Results for zirconium-doped crystals: substitution energy, change in volume per atom and distance to the site's neighbours

This section reports calculated substitution energy, change in volume per atom and distance to the site's neighbours for 21 zirconium-doped crystals. All values were obtained with PET-OMat-S as implemented in UPET.

```
crystal	crystal structure	defect	substitution energy (eV)	change in volume (%)	mean distance to neighbours (Å)
ScBiO3	R3c	Zr-doped, cell of 30 atoms	0.39	0.70	2.13
YRu2Si2	I4/mmm	Zr-doped, cell of 25 atoms	0.75	-1.36	3.20
Al3GaO6	R3	Zr-doped, cell of 40 atoms	-2.28	1.54	2.11
W	bcc	Zr-doped, cell of 32 atoms	0.03	0.79	2.81
HfNbCN	R3m	Zr-doped, cell of 28 atoms	-1.31	0.88	2.29
TiNbO4	Pmma	Zr-doped, cell of 24 atoms	-0.62	3.01	2.04
MgHfTiO5	C2/m	Zr-doped, cell of 48 atoms	0.40	0.19	2.10
SrPt2	cubic Laves	Zr-doped, cell of 24 atoms	0.95	-1.74	3.22
HfNi3	P6_3/mmc	Zr-doped, cell of 24 atoms	0.24	0.30	2.66
HfTi3C2N2	Pm	Zr-doped, cell of 32 atoms	0.28	1.89	2.22
YClO	P4/nmm	Zr-doped, cell of 24 atoms	2.21	-1.38	2.10
YGa5Co	P4/mmm	Zr-doped, cell of 28 atoms	0.13	-1.69	2.94
Ni	fcc	Zr-doped, cell of 27 atoms	-0.99	3.25	2.55
NbSiAs	P4/nmm	Zr-doped, cell of 24 atoms	-0.41	1.31	2.76
HfSi	Pnma	Zr-doped, cell of 32 atoms	-0.27	0.19	2.77
Hf3N2	R-3m	Zr-doped, cell of 35 atoms	0.03	0.21	2.31
LaMg3	Fm-3m	Zr-doped, cell of 32 atoms	1.04	-1.92	3.06
Ti5NbN6	P-3m1	Zr-doped, cell of 48 atoms	-1.52	0.48	2.24
Nb2PC	P6_3/mmc	Zr-doped, cell of 32 atoms	-0.81	0.74	2.29
TaNO	P2_1/c	Zr-doped, cell of 24 atoms	-0.28	1.54	2.19
LuSc3N4	R-3m	Zr-doped, cell of 32 atoms	-0.32	0.26	2.26
```

Crystals with a larger change in volume per atom tend to have a lower substitution energy, although the relation is not strict. Not every pair follows the trend, however. Zr-doped HfTi3C2N2 has a larger change in volume per atom than Zr-doped Ti5NbN6, with 1.89 % compared with 0.48 %, but its substitution energy of 0.28 eV is higher than the −1.52 eV of Zr-doped Ti5NbN6. The highest substitution energy in the table belongs to Zr-doped YClO (2.21 eV), the lowest to Zr-doped Al3GaO6 (−2.28 eV).

Only neutral defects are considered, and the energies refer to exchange of atoms with the pure elements.